## Maximum atomic orbital moment and net spin moment per atom of crystals of two elements

Here we look at 15 crystals of two elements. For each one, the maximum atomic orbital moment and net spin moment per atom were computed with r2SCAN+SOC, using VASP, and the results are collected in the table. The geometry of each crystal comes from an earlier relaxation with PBEsol, a separate method.

| crystal | max. orbital moment of an atom (μB) | net moment per atom (μB) |
|---|---|---|
| GdZn (CsCl type) | 0.019 | 3.83 |
| Gd2O3 (P-3m1) | 0.004 | 2.79 |
| Fe3Co2 (I4/mmm) | 0.059 | 2.41 |
| CoNi (CsCl type) | 0.080 | 1.28 |
| TaFe3 (Cu3Au type) | 0.090 | 1.21 |
| MoSe2 (Pa-3) | 0.017 | 0.68 |
| CoPd5 (C2/m) | 0.091 | 0.64 |
| MnPt7 (Cmmm) | 0.028 | 0.64 |
| TiCo (CsCl type) | 0.035 | 0.45 |
| Au4Mo (C2/m) | 0.030 | 0.00 |
| FeP (I4/mmm) | 0.032 | 0.00 |
| FeN (I4/mmm) | 0.039 | 0.00 |
| CrN (I4/mmm) | 0.022 | 0.00 |
| NiO (R-3m) | 0.077 | 0.00 |
| FeO (I4/mmm) | 0.073 | 0.00 |

The maximum atomic orbital moment and the net spin moment per atom do not follow each other in any clear way across these crystals.